**Table of ionisation energy, electron affinity and band gap for films that contain zinc**

Calculated ionisation energy, electron affinity and band gap are given for 10 films that contain zinc. The calculations used HSE06@PBE and were run in GPAW. The calculations were performed on structures previously relaxed with LDA.

| crystal | crystal structure | film | ionisation energy (eV) | electron affinity (eV) | band gap (eV) |
|---|---|---|---|---|---|
| ZnS(10-10) | P6_3mc | 7.5 Å | 5.795 | 3.60 | 2.2 |
| ZnTe(11-20) | wurtzite | 4.2 Å | 6.083 | 2.53 | 3.5 |
| ZnCdSe2(11-20) | R3m | 6.1 Å | 6.202 | 3.59 | 2.6 |
| Zn2CdSe3(11-20) | P3m1 | 8.1 Å | 6.296 | 3.59 | 2.7 |
| Zn2SeS(11-20) | P3m1 | 9.6 Å | 6.518 | 3.12 | 3.4 |
| ZnSiN2(11-20) | R3m | 6.1 Å | 6.570 | 3.72 | 2.8 |
| ZnGeN2(100) | Pna2_1 | 5.4 Å | 6.571 | 3.74 | 2.8 |
| Zn4SeS3(11-20) | P3m1 | 9.5 Å | 6.610 | 3.05 | 3.6 |
| ZnHgF4(100) | – | 10 Å, F at the surface | 9.238 | 5.80 | 3.4 |
| MgZnF4(100) | Cmmm | 6.5 Å | 11.061 | 3.98 | 7.1 |

The largest band gap in the table belongs to MgZnF4(100) (7.1 eV), the smallest to ZnS(10-10) (2.2 eV). A higher ionisation energy mostly goes with a larger band gap in this set. A counterexample is ZnSiN2(11-20) against ZnTe(11-20): its ionisation energy is higher (6.570 eV against 6.083 eV), but its band gap of 2.8 eV is smaller than the 3.5 eV of ZnTe(11-20). One more exception is given by ZnGeN2(100) and Zn2SeS(11-20). Although the ionisation energy of ZnGeN2(100) is higher (6.571 eV compared with 6.518 eV), the band gap of ZnGeN2(100) is smaller (2.8 eV compared with 3.4 eV).